Using UPET at the PET-OMAD-S level, we have calculated the lattice parameter b, volume per atom, formation energy and lattice parameter c of 9 crystals of space group Aem2 that contain selenium, and the table below sets them side by side.

| crystal | b (Å) | volume per atom (Å³) | formation energy (eV/atom) | c (Å) |
|---|---|---|---|---|
| Mg4Te2SeS | 8.654 | 28.42 | -1.06 | 12.1361 |
| ZnAu2SnSe4 | 8.436 | 25.64 | -0.16 | 11.7132 |
| Li2HgSiSe4 | 8.378 | 23.89 | -0.71 | 10.9921 |
| CdCu2SnTeSe3 | 8.341 | 25.28 | -0.29 | 11.6279 |
| CdCu2SnSe4 | 8.224 | 24.15 | -0.28 | 11.4450 |
| ZnCd2HgSe2S2 | 8.198 | 24.98 | -0.52 | 11.7435 |
| Ga2CuAgSe4 | 7.999 | 23.03 | -0.39 | 11.4473 |
| Hg2GeSe4 | 7.956 | 26.01 | -0.19 | 11.4707 |
| ZnAl2Se4 | 7.793 | 23.55 | -0.78 | 10.8484 |

The table suggests that the volume per atom generally follows the lattice parameter c: crystals whose lattice parameter c is larger mostly have a volume per atom that is larger too. Looking closely, ZnCd2HgSe2S2 and Hg2GeSe4 do not fit the pattern. The lattice parameter c is 11.7435 Å for ZnCd2HgSe2S2 and 11.4707 Å for Hg2GeSe4, while the volume per atom is 24.98 Å³ for ZnCd2HgSe2S2 and 26.01 Å³ for Hg2GeSe4, so the volume per atom of ZnCd2HgSe2S2 is smaller. The crystals Ga2CuAgSe4 and Li2HgSiSe4 also go against the tendency. With 11.4473 Å against 10.9921 Å, Ga2CuAgSe4 has the larger lattice parameter c of the two, but its volume per atom (23.03 Å³) is smaller than the 23.89 Å³ of Li2HgSiSe4. The lattice parameter c is largest for Mg4Te2SeS, where it reaches 12.1361 Å, and smallest for ZnAl2Se4, where it comes to 10.8484 Å.